We consider 17 crystals that contain scandium. Their longitudinal speed of sound, bulk modulus, formation energy and mean nearest-neighbour distance, given in the table, are results of PBEsol calculations carried out in Quantum ESPRESSO.

| crystal | structure | longitudinal speed of sound (km/s) | bulk modulus (GPa) | formation energy (eV/atom) | mean nearest-neighbour distance (Å) |
|---|---|---|---|---|---|
| Cs2NaScF6 | Fm-3m | 3.90 | 38.88 | -3.34 | 2.2769 |
| ScPtSb | half-Heusler | 4.63 | 126.33 | -1.18 | 2.7308 |
| YScTa2O8 | P2 | 5.26 | 132.94 | -3.30 | 1.9642 |
| Sc3Rh2Ru | P-3m1 | 5.71 | 156.39 | -0.87 | 2.7410 |
| Sc3TiRu4 | Im-3m | 5.90 | 175.61 | -0.55 | 2.7114 |
| NaScS2 | R-3m | 6.12 | 55.85 | -1.80 | 2.6410 |
| ScGaCu2O4 | R-3m | 6.45 | 156.38 | -1.88 | 1.8813 |
| Y2ScGaN4 | R-3m | 7.17 | 187.52 | -1.44 | 2.2759 |
| Y3Sc2InN6 | P-3m1 | 7.56 | 183.56 | -1.58 | 2.3284 |
| ScAl2InN4 | P-42m | 7.61 | 168.07 | -1.11 | 1.9672 |
| YSc2InN4 | Cm | 7.62 | 187.00 | -1.43 | 2.2498 |
| YSc2InN4 | I-4m2 | 7.78 | 188.10 | -1.42 | 2.2369 |
| Sc2AlGaN4 | P3m1 | 7.84 | 164.00 | -1.37 | 1.9746 |
| ScGaO3 | R32 | 7.86 | 201.61 | -2.73 | 1.9899 |
| YScAl2N4 | R-3m | 8.93 | 210.27 | -1.52 | 2.1641 |
| Sc4SN3 | Pm-3m | 9.15 | 175.92 | -1.85 | 2.3277 |
| Sc4AlN5 | I4/mmm | 10.03 | 211.99 | -1.89 | 2.1346 |

On the whole, crystals with a higher longitudinal speed of sound also have a higher bulk modulus. The tendency does not hold in every case. Compare Sc2AlGaN4 and Y2ScGaN4: the former has the higher longitudinal speed of sound (7.84 km/s against 7.17 km/s), but its bulk modulus is lower (164.00 GPa against 187.52 GPa).